Volume per atom and elastic constant C13 of crystals of space group R-3

For 12 crystals of space group R-3, the table reports the volume per atom and elastic constant C13. These are calculated values: MACE 0.3.16 was used with MACE-MPA-0+D3(BJ) throughout.

```
crystal        volume per atom (Å³)  C13 (GPa)
ScSiSe3                      23.433         13
Ba6Na2BiAsO12                16.706         41
La2SnPbO6                    16.215         40
LaTaSn2O6                    15.524         40
CaPbO3                       14.499         72
La2MnCdO6                    13.054         88
Na2TaNbO6                    12.045         87
Mg3SeO6                      10.363         89
Sc2AlGaO6                    10.188         66
ScAl3O6                      10.153         70
ScAlO3                       10.094        118
Li2TaPO6                      9.008        133
```

Crystals with a larger volume per atom mostly have a lower elastic constant C13, though not in every case. La2MnCdO6 and Sc2AlGaO6 go against this tendency. The volume per atom of La2MnCdO6 (13.054 Å³) is larger than that of Sc2AlGaO6 (10.188 Å³), yet its elastic constant C13 (88 GPa) is higher than the elastic constant C13 of Sc2AlGaO6 (66 GPa). The volume per atom hardly separates Sc2AlGaO6 (10.188 Å³) from ScAlO3 (10.094 Å³), whereas the elastic constant C13 does: 66 GPa for Sc2AlGaO6 and 118 GPa for ScAlO3. The highest elastic constant C13 in the table belongs to Li2TaPO6, at 133 GPa. The lowest belongs to ScSiSe3, at 13 GPa.